### The density and lattice parameter a of crystals of space group P3m1 that contain sulfur

None of the numbers in this table were measured. They are the density and lattice parameter a of 16 crystals of space group P3m1 that contain sulfur, computed with SevenNet-l3i5 in SevenNet. Unlike the other columns, the mean atomic mass requires no calculation of the crystal. The formula alone fixes it.

```
crystal     mean atomic mass (u)  density (g/cm³)  a (Å)
ZnHgSeS                       94            6.195  4.120
CdPbS2                        96            5.161  4.285
Zn3SeS2                       57            4.392  3.921
CdHgS2                        94            5.864  4.231
MnZnS2                        46            3.600  3.911
Mg8SeS7                       31            2.191  4.059
Hg3SeS2                      124            7.278  4.309
Cd3SeS2                       80            4.849  4.261
ZnCd2HgS4                     77            5.157  4.119
Be2Hg2SeS3                    74            5.861  3.861
MnZn4S5                       48            3.833  3.871
MgCd2S3                       58            3.802  4.146
MgZn2HgS4                     60            4.449  3.988
Zn2CdSe2S                     72            4.896  4.106
Cd2HgSeS2                     95            5.673  4.282
Sr3GeS                        74            3.545  4.872
```

Of all the crystals in the table, Hg3SeS2 has the highest density, at 7.278 g/cm³, and Mg8SeS7 has the lowest, at 2.191 g/cm³. As a rule of thumb, the density follows the mean atomic mass here. A crystal whose mean atomic mass is higher mostly has a density that is higher. Compare Sr3GeS and Zn3SeS2: the mean atomic mass is higher for Sr3GeS (74 u, against 57 u), while the density is lower (3.545 g/cm³, against 4.392 g/cm³). Of the two, Sr3GeS is the less dense even though its atoms are heavier. The explanation lies entirely in the space they occupy: 34.4 Å³ per atom in Sr3GeS, against 21.4 Å³ in Zn3SeS2. On average, the density is 5.782 g/cm³ for the 7 crystals that contain mercury and 4.030 g/cm³ for the remaining ones. It is worth keeping in mind that such calculations cannot tell whether every one of these crystals can be produced. Some of them are known only from theory.